## Maximum atomic spin moment and band gap on the k-point mesh for a set of crystals that contain arsenic

For 10 crystals that contain arsenic I calculated the maximum atomic spin moment and band gap on the k-point mesh with r2SCAN, running the calculations in VASP. The table lists the results. All structures come from an earlier relaxation with PBE+U, and I used them as they were. Gaps under 0.1 eV are given as zero. Unlike the other columns, the mean atomic mass needs no calculation beyond the formula.

\begin{tabular}{lrrr}
\hline
crystal & max. spin moment of an atom (μB) & gap on the k-point mesh (eV) & mean atomic mass (u) \\
\hline
LiNiAsO4 (Pnma) & 1.70 & 2.76 & 29.2 \\
Ni3AsO4F3 (R3) & 1.71 & 2.27 & 33.8 \\
LiVAsO4 (Cmcm) & 2.59 & 0.71 & 28.1 \\
CoAuAsO4 (P2\_1/c) & 2.66 & 1.44 & 56.4 \\
CoHgAs2O7 (C2/c) & 2.69 & 1.10 & 47.4 \\
Fe2As2O7 (C2/m) & 3.66 & 0.14 & 34.0 \\
NaCrAsO4 (P-1) & 3.69 & 0.70 & 30.6 \\
Fe3AsO7 (R3m) & 4.04 & 1.85 & 32.2 \\
Mn3AsF12 (Im-3m) & 4.37 & 0.00 & 29.2 \\
MnFeAs2O7 (C2) & 4.57 & 0.00 & 33.9 \\
\hline
\end{tabular}

Crystals with a larger maximum atomic spin moment mostly have a smaller band gap on the k-point mesh. Against this tendency, the band gap on the k-point mesh of Fe3AsO7 (1.85 eV) is larger than that of LiVAsO4 (0.71 eV), although Fe3AsO7 has a larger maximum atomic spin moment (4.04 μB against 2.59 μB).

For the 3 crystals that contain iron, the maximum atomic spin moment averages 4.09 μB, against 2.77 μB for the remaining ones. The maximum atomic spin moment is largest for MnFeAs2O7, at 4.57 μB, and smallest for LiNiAsO4, at 1.70 μB.